Computed data for crystals that contain aluminium: volume per atom and density

The table lists the calculated volume per atom and density of 10 crystals that contain aluminium, obtained with PBEsol in GPAW. Mean atomic masses are taken from the formulas, not from the calculations.

```
crystal	structure	volume per atom (Å³)	density (g/cm³)	mean atomic mass (u)
BaLaAl2Si2	P6mm	25.2	4.24	64.4
Al11In	Amm2	17.1	3.33	34.3
AlAuO2	P3m1	12.7	8.38	64.0
ZnAl	Pmma	15.5	4.96	46.2
BaAl2PbO6	P4/mmm	11.2	7.33	49.4
LaZnAl	P-6m2	23.0	5.57	77.1
TiAlCoAg	Pmmm	14.2	7.08	60.4
Al2Ga2SbAs3	Pmm2	24.4	4.60	67.5
Al4CuAu	Cmme	16.1	6.35	61.4
Li4AlGaRh2	P-4m2	13.2	5.19	41.3
```

As a tendency, a smaller volume per atom is found together with a higher density. Compared with ZnAl, LaZnAl has the higher density (5.57 g/cm³ against 4.96 g/cm³), yet its volume per atom is larger, at 23.0 Å³ against 15.5 Å³. Since density is mean atomic mass over volume per atom, the heavier atoms of LaZnAl (77.1 u, compared with 46.2 u for ZnAl) outweigh its larger volume per atom and make it denser. Al2Ga2SbAs3 is a further exception: its density is higher than that of Al11In (4.60 g/cm³ vs. 3.33 g/cm³), yet its volume per atom is larger than that of Al11In (24.4 Å³ vs. 17.1 Å³). The higher density of Al2Ga2SbAs3 relative to Al11In, despite a larger volume per atom, follows from its heavier atoms: the mean atomic mass is 67.5 u for Al2Ga2SbAs3 and 34.3 u for Al11In. In the table, the largest volume per atom belongs to BaLaAl2Si2 (25.2 Å³) and the smallest volume per atom to BaAl2PbO6 (11.2 Å³). These results say nothing about whether each crystal can be made, and some of them have only been proposed on paper.